# Density of states near the Fermi level and Fermi velocity of crystals of two elements

Quantum ESPRESSO 7.5 calculations with PBE provided the density of states near the Fermi level and Fermi velocity of the 11 crystals of two elements in the table. The structures used here had been relaxed previously with a separate method, PBEsol. Values of the mean atomic mass were not calculated but follow from the composition stated in the formula.

| crystal | structure | DOS within 0.2 eV of the Fermi level (states/eV per atom) | mean atomic mass (u) | mean Fermi velocity (×10⁵ m/s) |
|---|---|---|---|---|
| Ti3Ga | Fm-3m | 1.129 | 53 | 2.19 |
| NiPd | P4/nmm | 1.339 | 83 | 2.74 |
| CrN | WC type | 0.672 | 33 | 3.45 |
| TaRu | CsCl type | 1.491 | 141 | 3.48 |
| AgRu3 | Cmmm | 1.353 | 103 | 3.52 |
| AlNi | P4/nmm | 0.580 | 43 | 4.95 |
| IrRu | P-3m1 | 0.862 | 147 | 5.32 |
| NiAs | NiAs type | 0.556 | 67 | 5.53 |
| Al3Ni | R-3m | 0.310 | 35 | 6.89 |
| WMo | Cmmm | 0.532 | 140 | 7.76 |
| W2Mo | CdI2 type | 0.495 | 155 | 7.93 |

In general, the Fermi velocity is lower where the density of states near the Fermi level is higher. Although TaRu has a higher density of states near the Fermi level than Ti3Ga (1.491 states/eV per atom and 1.129 states/eV per atom), its Fermi velocity of 3.48 ×10⁵ m/s is higher than the 2.19 ×10⁵ m/s of Ti3Ga. The tendency is also not followed by AgRu3 relative to CrN: with a higher density of states near the Fermi level (1.353 states/eV per atom as opposed to 0.672 states/eV per atom), AgRu3 has a higher Fermi velocity (3.52 ×10⁵ m/s as opposed to 3.45 ×10⁵ m/s).